Listed below are 8 crystals of space group P3m1 with their minimum direct gaps. The values were calculated in VASP 6.6.1 at the PBE0 level. The calculations used structures previously relaxed with PBEsol. No calculation was needed for the mean atomic mass, which followed from the formula.

| crystal | minimum direct gap (eV) | mean atomic mass (u) |
|---|---|---|
| In4SbAs3 | 0.590 | 101 |
| AuSbO2 | 2.990 | 88 |
| GaIn2AsP2 | 1.568 | 73 |
| In2CS | 1.134 | 68 |
| Al4SbAs3 | 2.072 | 57 |
| LaYO3 | 6.733 | 55 |
| Ga2CS | 3.051 | 46 |
| Al2CS | 3.962 | 25 |

No crystal in the table had a minimum direct gap above that of LaYO3, which was 6.733 eV, or below that of In4SbAs3, which was 0.590 eV. Crystals with a larger minimum direct gap mostly had a lower mean atomic mass.

The tendency did not hold for AuSbO2 and In2CS. AuSbO2 had a minimum direct gap of 2.990 eV and a mean atomic mass of 88 u, while In2CS had 1.134 eV and 68 u, so the larger minimum direct gap came with the higher mean atomic mass. Splitting the table into the 3 crystals that contain indium and the rest gave mean minimum direct gaps of 1.097 eV and 3.762 eV.